# Tabulated heat capacity at 300 K, linear thermal expansion coefficient at 300 K and estimated Vickers hardness of crystals that contain gallium

Calculations with PET-OMAD-S in UPET provided the heat capacity at 300 K, linear thermal expansion coefficient at 300 K and estimated Vickers hardness of 11 crystals that contain gallium, which are listed in the table below.

| crystal | structure | isobaric heat capacity at 300 K (J/(K·mol of atoms)) | linear thermal expansion at 300 K (×10⁻⁶/K) | estimated Vickers hardness (GPa) |
|---|---|---|---|---|
| Ga2InP3 | Imm2 | 22.3 | 5 | 5.6 |
| Ga4As3P | P-43m | 23.1 | 6 | 5.9 |
| Al2GaAs3 | I-4m2 | 22.6 | 5 | 5.5 |
| GaIn2Sb3 | P3m1 | 24.3 | 10 | 3.3 |
| Al2GaPN2 | Cm | 18.4 | 4 | 11.9 |
| GaP | wurtzite | 22.1 | 6 | 6.7 |
| GaB3As4 | P-43m | 19.5 | 5 | 11.5 |
| GaN | zinc blende | 18.0 | 4 | 15.1 |
| GaInN2 | Cm | 19.0 | 4 | 10.7 |
| AlGa2Sb3 | I-4m2 | 23.6 | 6 | 4.1 |
| Ga4P3N | P-43m | 21.3 | 5 | 8.4 |

For most pairs of crystals, the one with the higher heat capacity at 300 K has the lower estimated Vickers hardness. One counterexample is Ga4As3P, whose heat capacity at 300 K of 23.1 J/(K·mol of atoms) is higher than that of Ga2InP3 (22.3 J/(K·mol of atoms)). Its estimated Vickers hardness of 5.9 GPa is nevertheless higher than the 5.6 GPa found for Ga2InP3. A mean estimated Vickers hardness of 11.5 GPa is found for the 4 crystals that contain nitrogen, compared with 6.1 GPa for the rest. Of all entries, GaN shows the highest estimated Vickers hardness and GaIn2Sb3 the lowest, with values of 15.1 GPa and 3.3 GPa.